For 6 crystals of two elements, the formation energy and density were calculated with r2SCAN, using the unnamed plane-wave code. The results are given in the table below. The mean atomic masses are obtained from the formulas, not from the calculations.

| crystal | structure | mean atomic mass (u) | formation energy (eV/atom) | density (g/cm³) |
|---|---|---|---|---|
| BP | wurtzite | 20.9 | -0.471 | 3.0 |
| GeO2 | rutile | 34.9 | -1.818 | 6.2 |
| NbC | P6_3mc | 52.5 | -0.157 | 6.2 |
| MoN | P6_3mc | 55.0 | -0.514 | 9.1 |
| AlMo3 | P4/mmm | 78.7 | 0.003 | 8.5 |
| Ga8Pb3 | Immm | 107.2 | 0.061 | 7.9 |

In most cases, the crystals with a higher mean atomic mass are also those with a higher density. One exception concerns Ga8Pb3 and MoN. The mean atomic mass is higher for Ga8Pb3 (107.2 u) than for MoN (55.0 u), while the density of Ga8Pb3, at 7.9 g/cm³, is lower than that of MoN, at 9.1 g/cm³. Density is the mean atomic mass divided by the volume per atom. The volume per atom is 22.46 Å³ for Ga8Pb3 and 10.04 Å³ for MoN, so the atoms of Ga8Pb3, though heavier, are spread over enough room to give it the lower density. The density ranges from 3.0 g/cm³ for BP to 9.1 g/cm³ for MoN.